Calculated formation energy, shear modulus and minimum optical phonon frequency of crystals that contain arsenic

What follows is a table of 7 crystals that contain arsenic with their formation energy, shear modulus and minimum optical phonon frequency, each value calculated with PET-MAD-S 1.6 in UPET.

| crystal | structure | formation energy (eV/atom) | shear modulus (GPa) | min. optical phonon at Γ (cm⁻¹) |
|---|---|---|---|---|
| Sr2TlAsI2 | P-6m2 | −1.39 | 10.8 | 33.64 |
| Al2InSbAs4 | Pm | −0.26 | 15.7 | 53.42 |
| Al3In3Sb4As2 | P3m1 | −0.30 | 24.6 | 27.02 |
| K2Be2SbAs | P-6m2 | −0.43 | 27.9 | 54.08 |
| AlInAsP | Pmm2 | −0.51 | 34.4 | 83.48 |
| Al4SbAs2P | Pmm2 | −0.52 | 37.7 | 72.47 |
| Ga4SbAsP2 | Cm | −0.38 | 40.6 | 60.50 |

The shear modulus ranges from 10.8 GPa for Sr2TlAsI2 up to 40.6 GPa for Ga4SbAsP2. The minimum optical phonon frequency follows the shear modulus fairly well, in the sense that crystals whose shear modulus is higher mostly have a higher minimum optical phonon frequency too. Not every pair fits, though. Ga4SbAsP2 has a shear modulus of 40.6 GPa and AlInAsP one of 34.4 GPa, so Ga4SbAsP2 is the one with the higher shear modulus, and still its minimum optical phonon frequency of 60.50 cm⁻¹ is lower than the 83.48 cm⁻¹ of AlInAsP. The mean shear modulus is 37.6 GPa for the 3 crystals that contain phosphorus and 19.8 GPa for all the others.